## Calculated band gap and net spin moment per atom of crystals of space group R3

We calculated the band gap and net spin moment per atom of 6 crystals of space group R3 with HSE06, using VASP 6.6.1, and collected the results in the table below. The geometries come from an earlier relaxation with PBEsol. We list the mean atomic mass for reference. It is taken from the formula rather than computed.

```
crystal,mean atomic mass (u),band gap (eV),net moment per atom (μB)
SrTiFe2O6,34.3,3.206,0.00
GaFeBi2O6,64.0,3.189,0.50
CaTiFe2O6,29.6,3.295,0.00
HfCdCuSnO6,56.9,0.000,0.10
BaTiFe2O6,39.3,3.057,0.00
Cr2AlCuSe6,66.8,0.000,0.46
```

The mean atomic mass and the net spin moment per atom mostly move together here. A crystal with a higher mean atomic mass usually also has a larger net spin moment per atom. The trend does not hold for Cr2AlCuSe6 and GaFeBi2O6. The mean atomic mass is 66.8 u for Cr2AlCuSe6 and 64.0 u for GaFeBi2O6, while the net spin moment per atom is 0.46 μB for Cr2AlCuSe6, which is smaller than the 0.50 μB of GaFeBi2O6. On average, the net spin moment per atom is 0.00 μB for the 3 crystals that contain titanium and 0.35 μB for all others.